Formation energy and effective electron mass of crystals of space group Pm that contain phosphorus from calculation

I ran PBEsol calculations in GPAW for 11 crystals of space group Pm that contain phosphorus, and the table gives the formation energy and effective electron mass that came out of them.

| crystal | formation energy (eV/atom) | electron mass (mₑ) |
|---|---|---|
| Al2In2SbAsP2 | -0.2475 | 0.088 |
| Al8As5P3 | -0.4798 | 0.310 |
| Al4SbAs2P | -0.3606 | 0.286 |
| K8ZnHgAs2P2 | -0.3989 | 0.261 |
| Cs2PNO6 | -1.5710 | 1.031 |
| In6AsP5 | -0.2150 | 0.032 |
| Na6Mn2AsPC2O14 | -1.7789 | 0.558 |
| Al5SbAsP3 | -0.4153 | 0.289 |
| Na2PNO6 | -1.4898 | 1.012 |
| Rb2PNO6 | -1.5552 | 1.149 |
| Al10Sb3As2P5 | -0.3607 | 0.281 |

On the whole, the formation energy is lower where the effective electron mass is larger, though not in every case. Al4SbAs2P and K8ZnHgAs2P2 go against this: with 0.286 mₑ against 0.261 mₑ, Al4SbAs2P has the larger effective electron mass, while its formation energy (-0.3606 eV/atom) is higher than that of K8ZnHgAs2P2 (-0.3989 eV/atom). The tendency is likewise broken by Rb2PNO6 and Na6Mn2AsPC2O14: the effective electron mass is larger for Rb2PNO6 (1.149 mₑ) than for Na6Mn2AsPC2O14 (0.558 mₑ), but the formation energy is higher for Rb2PNO6 (-1.5552 eV/atom) than for Na6Mn2AsPC2O14 (-1.7789 eV/atom). The effective electron mass ranges from 0.032 mₑ for In6AsP5 to 1.149 mₑ for Rb2PNO6. Of the crystals in the table, 3 contain nitrogen. Their mean effective electron mass is 1.064 mₑ, while the others average 0.263 mₑ.